# Computed band gap, density and mean nearest-neighbour distance for crystals of space group Immm

Calculations with r2SCAN+rVV10 in the unnamed code have now been completed for 8 crystals of space group Immm, and the table presents the resulting band gap, density and mean nearest-neighbour distance. It should be stated that the mean atomic mass follows from the formula alone and is not a calculated quantity.

```
crystal,band gap (eV),mean atomic mass (u),density (g/cm³),mean nearest-neighbour distance (Å)
Rb2NiTe2,0.7,96.97,4.87,2.976
Ta6NbC7,0.0,90.19,13.53,2.222
Ta6VC7,0.0,87.19,13.42,2.195
Ga8Cd3,0.0,81.36,6.77,2.662
VNi2,0.0,56.11,8.47,2.487
Sc4InN5,1.0,36.47,5.24,2.232
Mg2NiO3,3.0,25.88,4.72,2.084
MgBe3C8,2.1,12.29,1.97,1.458
```

On the whole, band gap and density move in opposite directions across the table, although individual crystals depart from this. One departure from the trend concerns Sc4InN5 and Rb2NiTe2. With a band gap of 1.0 eV, Sc4InN5 lies above Rb2NiTe2 at 0.7 eV, but its density, 5.24 g/cm³, is higher than that of Rb2NiTe2, 4.87 g/cm³.